For 17 crystals that contain lithium, I ran PBEsol calculations in CP2K 2026.2 and collected the density, mean nearest-neighbour distance and band gap in the table below. The mean atomic mass column needs no calculation, since it is fixed by the formula.

| crystal | structure | mean atomic mass (u) | density (g/cm³) | mean nearest-neighbour distance (Å) | band gap (eV) |
|---|---|---|---|---|---|
| LiHF2 | R-3m | 11.49 | 2.2 | 1.36 | 8.04 |
| NaLiCO3 | P6_3/mmc | 14.99 | 2.0 | 1.68 | 2.99 |
| Li2AlGaO4 | C2/m | 21.82 | 4.2 | 1.98 | 4.49 |
| BaLiH3 | cubic perovskite | 29.46 | 4.0 | 2.14 | 2.08 |
| LiCo2Ge | Heusler | 49.36 | 7.6 | 2.41 | 0.00 |
| LiTiS2 | P-3m1 | 29.73 | 3.2 | 2.47 | 0.00 |
| LiAlSi | half-Heusler | 20.67 | 2.0 | 2.56 | 0.25 |
| Cs2K3LiTeO2 | P-4m2 | 61.07 | 3.1 | 2.57 | 0.55 |
| Li6Zn2Pt6GeSn | Fmm2 | 95.89 | 11.0 | 2.61 | 0.00 |
| Li2AlAg | Heusler | 37.18 | 4.2 | 2.68 | 0.00 |
| LiAg | CsCl type | 57.41 | 6.3 | 2.69 | 0.00 |
| Li6SbAs | P4/nmm | 29.79 | 3.1 | 2.72 | 0.82 |
| CaLiP | P-62m | 26.00 | 2.3 | 2.74 | 1.25 |
| LiAs | P4/mmm | 40.93 | 4.3 | 2.82 | 0.00 |
| Li2MgCd | F-43m | 37.65 | 3.3 | 2.90 | 0.00 |
| Cs2LiInBr6 | Fm-3m | 86.70 | 4.5 | 2.93 | 1.39 |
| LiSbTe2 | P4/mmm | 95.97 | 5.6 | 3.01 | 0.00 |

There is a tendency for the mean atomic mass to be higher where the mean nearest-neighbour distance is larger. CaLiP has a larger mean nearest-neighbour distance than LiCo2Ge (2.74 Å vs. 2.41 Å), yet the mean atomic mass of CaLiP is lower: 26.00 u vs. 49.36 u. Li2MgCd and Li6Zn2Pt6GeSn are another exception: Li2MgCd has the larger mean nearest-neighbour distance (2.90 Å against 2.61 Å), yet its mean atomic mass is lower, at 37.65 u compared with 95.89 u for Li6Zn2Pt6GeSn.

The calculations do not settle whether each of these crystals can be made. Some are paper structures only.